**Point defects in crystals that contain nitrogen: maximum gap near the Fermi level and distance to the site's neighbours**

For 9 point defects in crystals that contain nitrogen, maximum gap near the Fermi level and distance to the site's neighbours were calculated with WC using SIESTA. The results are tabulated below.

| crystal | crystal structure | defect | max. gap near the Fermi level (eV) | mean distance to neighbours (Å) |
|---|---|---|---|---|
| Sr2NCl | R-3m | C-doped, +1% biaxial strain in the (0001) plane, cell of 28 atoms | 1.1 | 2.68 |
| La3Si2N3O4 | Immm | 25% F | 0.7 | 2.67 |
| ZrBrN | – | P-doped, sheet, cell of 24 atoms | 1.2 | 2.51 |
| GaN | zinc blende | Sb-doped, cell of 32 atoms | 1.1 | 2.24 |
| Al2Ga2InN5 | R3m | 6.67% O | 0.5 | 2.04 |
| ScAl2InN4 | R-3m | 12.5% Si | 1.2 | 2.01 |
| Si3N4 | P6_3/m | 12.5% C | 2.6 | 1.81 |
| NaCNO | R3m | P-doped, cell of 32 atoms | 3.4 | 1.61 |
| H4NF | P6_3mc | Si-doped, cell of 36 atoms | 5.4 | 1.58 |

Where the maximum gap near the Fermi level is larger, the distance to the site's neighbours is mostly smaller. Against this tendency, C-doped Sr2NCl has a larger maximum gap near the Fermi level than Al2Ga2InN5 with 6.67% O (1.1 eV against 0.5 eV) and still a larger distance to the site's neighbours (2.68 Å against 2.04 Å). The distance to the site's neighbours ranges from 1.58 Å for Si-doped H4NF to 2.68 Å for C-doped Sr2NCl.